### Longitudinal speed of sound, elastic constant C12, Young's modulus and mean nearest-neighbour distance for a set of crystals that contain magnesium

Below are the longitudinal speed of sound, elastic constant C12, Young's modulus and mean nearest-neighbour distance of 11 crystals that contain magnesium. All values were calculated with r2SCAN, using the unnamed code.

| crystal | longitudinal speed of sound (km/s) | C12 (GPa) | Young's modulus (GPa) | mean nearest-neighbour distance (Å) |
|---|---|---|---|---|
| MgZn2O3 (P6_3mc) | 6.50 | 120.15 | 122.0 | 1.9706 |
| MgRh2O4 (spinel) | 6.51 | 159.00 | 156.6 | 2.0149 |
| MgWN2 (P6_3/mmc) | 7.47 | 172.38 | 511.6 | 2.1298 |
| Ba2MgTeO6 (Fm-3m) | 6.01 | 89.09 | 197.9 | 2.1460 |
| Mg3ZnSe4 (P-43m) | 4.62 | 45.29 | 52.7 | 2.5129 |
| MgGaInSe4 (R3m) | 3.64 | 36.07 | 46.4 | 2.5237 |
| MgHg4S5 (I-4m2) | 3.51 | 38.19 | 43.2 | 2.5324 |
| Mg3P2 (P-3m1) | 6.79 | 56.53 | 78.9 | 2.5823 |
| MgGa2Te4 (I-4) | 3.26 | 17.87 | 42.4 | 2.6629 |
| Mg2Ge (antifluorite) | 6.25 | 21.50 | 114.7 | 2.7570 |
| Mg2Sn (antifluorite) | 5.12 | 25.13 | 85.7 | 2.9277 |

The elastic constant C12 ranges from 17.87 GPa for MgGa2Te4 to 172.38 GPa for MgWN2. A higher elastic constant C12 generally goes with a smaller mean nearest-neighbour distance. Compare MgWN2 with MgZn2O3: the elastic constant C12 is 172.38 GPa and 120.15 GPa, so MgWN2 has the higher elastic constant C12. The mean nearest-neighbour distance of MgWN2 (2.1298 Å) is nevertheless larger than that of MgZn2O3 (1.9706 Å). The 3 crystals that contain oxygen have a mean elastic constant C12 of 122.75 GPa. The others have a mean of 51.62 GPa.